The table lists the mean nearest-neighbour distance, density and formation energy of 14 crystals that contain tellurium, calculated with PBEsol in the unnamed plane-wave code. The mean atomic mass is not a calculated result but follows from the formula.

```
crystal	structure	mean nearest-neighbour distance (Å)	density (g/cm³)	mean atomic mass (u)	formation energy (eV/atom)
Mg2CdWTe6	Fm-3m	2.90	5.74	111.0	0.3982
ZnTe5	Pmna	2.91	7.05	117.2	0.1159
Ga2TlCuTe4	I-42m	2.65	5.97	114.7	-0.0880
Al2GaCd3Sb3Te3	Cm	2.69	5.34	100.7	-0.2321
Zn2Hg3Te4Se	R3m	2.68	7.16	132.2	-0.2345
PtSnTe4	C2/m	2.76	8.35	137.4	-0.2526
GaInTe2	I4/mcm	2.83	6.40	109.9	-0.2666
Mg4Cd5HgTe10	C222	2.80	5.24	106.8	-0.5316
Cd6TeSeS4	P3m1	2.55	5.23	84.1	-0.5607
Zn5TeSe4	I-4m2	2.47	5.46	77.0	-0.6024
Zn2Cd2TeS3	Pm	2.40	5.02	72.4	-0.6092
NaMg2AlTe4	I-42m	2.71	3.77	76.1	-0.7116
Mg5CdTe6	Pm	2.79	4.13	83.3	-0.7510
La3PTe2	I4/mmm	3.00	6.35	117.2	-1.6061
```

At the extremes of density stand PtSnTe4 with 8.35 g/cm³ and NaMg2AlTe4 with 3.77 g/cm³. Where the mean atomic mass is higher, the density tends to be higher too.

Ga2TlCuTe4 goes against this: its mean atomic mass is higher than that of GaInTe2 (114.7 u against 109.9 u), yet its density is lower (5.97 g/cm³ against 6.40 g/cm³). Heavier atoms, yet lower density: the atoms of Ga2TlCuTe4 take up more room than those of GaInTe2 (31.891 Å³ against 28.502 Å³). For the 4 crystals that contain magnesium, the density averages 4.72 g/cm³. For the others it averages 6.23 g/cm³.